Calculated maximum zone-centre phonon frequency without LO shift, density and minimum optical phonon frequency for 8 crystals that contain selenium (PBEsol, VASP 6.6.1). The column of mean atomic mass was worked out from the formulae, not calculated.

```
crystal	structure	mean atomic mass (u)	max. phonon at Γ, no LO shift (cm⁻¹)	density (g/cm³)	min. optical phonon at Γ (cm⁻¹)
WSe2	P4_2/mnm	114	294	9.038	-49.6
InTlSe2	I4/mcm	119	227	7.290	18.6
CdHg2Se3	P3m1	125	183	7.222	21.2
InTlSeS	R3m	108	225	7.189	44.6
Ni2SeS	P3m1	57	378	5.710	50.1
Cu3Se2	P4mm	70	239	7.143	70.8
Mg2SeS	R-3m	40	345	3.533	136.1
TiSe	NiAs type	63	267	6.374	174.7
```

On the whole, crystals with a higher density also have a higher mean atomic mass, though not without exception. The trend fails for WSe2 and CdHg2Se3. Although the density of WSe2 is higher (9.038 g/cm³, against 7.222 g/cm³), its mean atomic mass is lower, at 114 u against 125 u. Density is mean atomic mass over volume per atom. The atoms of CdHg2Se3 are heavier than those of WSe2, but they occupy 28.759 Å³ each against 20.932 Å³, and that is why CdHg2Se3 comes out less dense.

Any negative frequency in the table above is an imaginary mode, so the structure is not stable as it stands.